Each row holds one of 6 crystals of space group I-4m2. The columns give the volume per atom, Young's modulus and elastic constant C12, calculated with PBEsol in Quantum ESPRESSO 7.5.

```
crystal     volume per atom (Å³)  Young's modulus (GPa)  C12 (GPa)
NbAlO4                     11.42                  178.0     121.33
Al2GaSb2As                 26.69                   83.0      24.72
Al3SbAs2                   24.86                   89.5      27.49
MgHg2Te3                   34.29                   34.1      24.56
Cd3SeS2                    25.93                   45.6      36.71
In2BP3                     20.02                  104.3      39.47
```

The volume per atom ranges from 11.42 Å³ for NbAlO4 to 34.29 Å³ for MgHg2Te3. As a rule, a higher Young's modulus comes with a smaller volume per atom. The trend is clear but not strict. Against the trend, the volume per atom of Al2GaSb2As is larger than that of Cd3SeS2, at 26.69 Å³ against 25.93 Å³. This holds although the Young's modulus of Al2GaSb2As is higher, at 83.0 GPa against 45.6 GPa.